For 12 crystals of four elements, we calculated the minimum direct gaps with PBE0@PBE, using GPAW, and collect the results in the following table. All structures were taken from an earlier relaxation with PBE+D3(BJ). Unlike the other columns, the mean atomic mass does not come from the calculations but simply from the formula.

```
crystal            mean atomic mass (u)  minimum direct gap (eV)
NaSbBr2Cl2 (Pm)                      63                      3.7
AlB3PN3 (Pmm2)                       17                      3.2
W3MoTe4Se4 (Pmm2)                   123                      1.9
Ga3InSe2S2 (P3m1)                    68                      2.4
WMoTeS3 (P3m1)                       84                      2.5
Sb2TeSeS (R3m)                       96                      1.1
Al2BAsN4 (Cm)                        24                      3.5
AgBiH4O4 (P2/m)                      38                      3.5
NbAlBr2N2 (Pm)                       51                      4.0
InAgP2O6 (C2)                        38                      4.1
AgAuICl (Pmm2)                      117                      1.7
W3MoSe4S4 (Cm)                       91                      2.5
```

In most cases, a higher mean atomic mass goes together with a smaller minimum direct gap. NbAlBr2N2 is an exception to this trend: its mean atomic mass is higher than that of AlB3PN3 (51 u against 17 u), yet its minimum direct gap is larger (4.0 eV against 3.2 eV). The tendency is broken again by W3MoTe4Se4 and Sb2TeSeS. For W3MoTe4Se4 we find a higher mean atomic mass than for Sb2TeSeS, namely 123 u against 96 u, and yet a minimum direct gap of 1.9 eV, which is larger than the 1.1 eV found for Sb2TeSeS.